### Results for crystals that contain sodium: band gap, density and volume per atom

Listed below are 12 crystals that contain sodium together with their band gap, density and volume per atom. These quantities were computed with PBEsol, and the calculations were run in Quantum ESPRESSO. The mean atomic mass requires no calculation of the crystal, since it is fixed by the chemical formula.

| crystal | structure | band gap (eV) | density (g/cm³) | mean atomic mass (u) | volume per atom (Å³) |
|---|---|---|---|---|---|
| NaLiN2O6 | R-3 | 3.0 | 2.35 | 15.39 | 10.9 |
| NaLi2F3 | P-3m1 | 7.3 | 2.74 | 15.64 | 9.5 |
| Na2NiO2 | P-3m1 | 0.0 | 3.34 | 27.33 | 13.6 |
| NaV2HO6 | R3 | 2.2 | 3.42 | 22.19 | 10.8 |
| Na2LiCuSe2 | P-6m2 | 0.3 | 3.87 | 45.73 | 19.6 |
| NaGaF4 | R-3m | 4.4 | 4.18 | 28.12 | 11.2 |
| NaCuI2O6 | Pc | 1.2 | 4.50 | 43.63 | 16.1 |
| NaAgI2O6 | Pc | 2.1 | 4.83 | 48.07 | 16.5 |
| NaSn2 | Fd-3m | 0.0 | 4.95 | 86.80 | 29.1 |
| NaLi2Hg | Heusler | 0.0 | 4.97 | 59.37 | 19.8 |
| Na4Au2CS | Amm2 | 0.0 | 5.69 | 66.25 | 19.3 |
| KNaTa2O6 | Pmm2 | 2.2 | 6.92 | 52.00 | 12.5 |

The volume per atom ranges from 9.5 Å³ for NaLi2F3 to 29.1 Å³ for NaSn2. In general, the volume per atom tends to be larger where the mean atomic mass is higher. KNaTa2O6 and Na2LiCuSe2 do not follow the tendency. The mean atomic mass is 52.00 u for KNaTa2O6 and 45.73 u for Na2LiCuSe2, so higher for KNaTa2O6, while the volume per atom of KNaTa2O6 (12.5 Å³) is smaller than that of Na2LiCuSe2 (19.6 Å³).

It is well established that PBEsol usually underestimates band gaps relative to measurement.